Collected here are 11 crystals of three elements together with their densities of states near the Fermi level, as calculated in VASP with r2SCAN. The geometries were taken from an earlier relaxation with PBEsol, a method different from the one used here. The mean atomic mass in the table is not a result of the calculations but follows directly from the formula.

| crystal | structure | mean atomic mass (u) | DOS within 0.2 eV of the Fermi level (states/eV per atom) |
|---|---|---|---|
| NbRuO4 | I-4m2 | 43.00 | 0.34 |
| Zr2TiN3 | P-3m1 | 45.39 | 0.33 |
| ScIn3B3 | R3m | 60.26 | 0.36 |
| Zr2SeN | R-3m | 68.86 | 0.40 |
| SrNi2Ge2 | I4/mmm | 70.05 | 0.60 |
| Al5CoW2 | P4/mmm | 70.19 | 0.30 |
| Co6NiPt | P-6m2 | 75.92 | 0.53 |
| Ta4Cr2N3 | C2/m | 96.65 | 0.49 |
| TiRu6W | P4/mmm | 104.77 | 1.11 |
| TaNbRu2 | P2/m | 119.00 | 0.46 |
| PtRhMo2 | P3m1 | 122.47 | 1.01 |

Among these crystals, Al5CoW2 has the lowest density of states near the Fermi level, 0.30 states/eV per atom, and TiRu6W the highest, 1.11 states/eV per atom. Crystals with a higher density of states near the Fermi level tend to have a higher mean atomic mass as well. One exception is ScIn3B3, which has a higher density of states near the Fermi level than Al5CoW2 (0.36 states/eV per atom against 0.30 states/eV per atom) but a lower mean atomic mass (60.26 u against 70.19 u).